### Results for crystals of three elements, densities of states near the Fermi level

For 8 crystals of three elements, densities of states near the Fermi level were computed with r2SCAN, using VASP, and are collected below. No relaxation was part of these runs. The structures had already been relaxed with rev-vdW-DF2. For reference, the mean atomic mass is read off the formula rather than calculated.

| crystal | structure | mean atomic mass (u) | DOS within 0.2 eV of the Fermi level (states/eV per atom) |
|---|---|---|---|
| Pt3Se5S | P3m1 | 112 | 0.151 |
| TlAuO2 | P4mm | 108 | 0.717 |
| MoSnSe4 | P2/m | 88 | 0.494 |
| WPCl | P-6m2 | 83 | 0.619 |
| CuSnO2 | P4/nmm | 54 | 0.356 |
| BSbN2 | Pmmn | 40 | 0.221 |
| B2SbN | P-3m1 | 39 | 0.253 |
| AlPN2 | Pmma | 21 | 0.229 |

The highest density of states near the Fermi level in the table belongs to TlAuO2 (0.717 states/eV per atom), the lowest density of states near the Fermi level to Pt3Se5S (0.151 states/eV per atom). No clear relation between density of states near the Fermi level and mean atomic mass shows up in this table. Those that contain nitrogen, 3 in number, average a density of states near the Fermi level of 0.234 states/eV per atom. For the other crystals the mean is 0.467 states/eV per atom.